Films with (11-20) faces, calculated band gap and surface energy

For 9 films with (11-20) faces, band gap and surface energy were calculated with PBEsol using CP2K. The results are tabulated below.

| crystal | crystal structure | film | band gap (eV) | surface energy (J/m²) |
|---|---|---|---|---|
| NbVCO(11-20) | R3m | 6.1 Å | 0.00 | 2.645 |
| Ta2GaC(11-20) | P6_3/mmc | 4.6 Å | 0.00 | 2.850 |
| Al4NiRu(11-20) | R-3m | 4.0 Å | 0.00 | 1.626 |
| CdSe(11-20) | NiAs type | 6.1 Å | 0.48 | 0.421 |
| HfAs(11-20) | P6_3/mmc | 9.4 Å | 0.00 | 1.691 |
| Ti2AlC(11-20) | P6_3/mmc | 4.6 Å | 0.00 | 2.687 |
| MoSiC2(11-20) | P6_3mc | 6.2 Å | 0.00 | 2.079 |
| Al3CoCu(11-20) | P3m1 | 8.1 Å | 0.00 | 1.782 |
| CdHg2Se3(11-20) | P3m1 | 6.5 Å | 0.93 | 0.276 |

Of the crystals listed, Ta2GaC(11-20) has the highest surface energy (2.850 J/m²) and CdHg2Se3(11-20) the lowest surface energy (0.276 J/m²). A larger band gap generally goes with a lower surface energy in this set. The 4 crystals that contain carbon have a mean surface energy of 2.565 J/m², the others one of 1.159 J/m².